Calculations with PW91 in GPAW 26.7.0 gave the band gaps of 10 crystals that contain tin, which the table reports. The geometries had been relaxed with PBEsol before the present calculations. The mean atomic mass follows from the chemical formula and is not a result of the calculations.

```
crystal	band gap (eV)	mean atomic mass (u)
Sn4SeS7 (R3m)	0.917	64.85
Mn2Pt2SnSb (R3m)	0.000	123.42
SiGeSnSe6 (P2)	0.348	77.03
TiSnO4 (Pmmm)	1.834	38.43
TiSnPb2O6 (Amm2)	2.249	67.70
SiSn7 (P3m1)	0.000	107.38
RuSnPb2O6 (I4/m)	0.000	73.02
BaTi2SnO6 (P4/mmm)	0.992	44.78
Ni3Cu3Sn2 (Amm2)	0.000	75.52
SiSnC2O8 (Imm2)	2.045	24.90
```

Crystals with a larger band gap tend to have a lower mean atomic mass. The tendency does not hold for SiGeSnSe6 compared with RuSnPb2O6. Although the band gap of SiGeSnSe6 is larger, at 0.348 eV against 0.000 eV, its mean atomic mass of 77.03 u is higher than the 73.02 u of RuSnPb2O6. The 3 crystals that contain titanium have a mean band gap of 1.692 eV, the others a mean of 0.473 eV.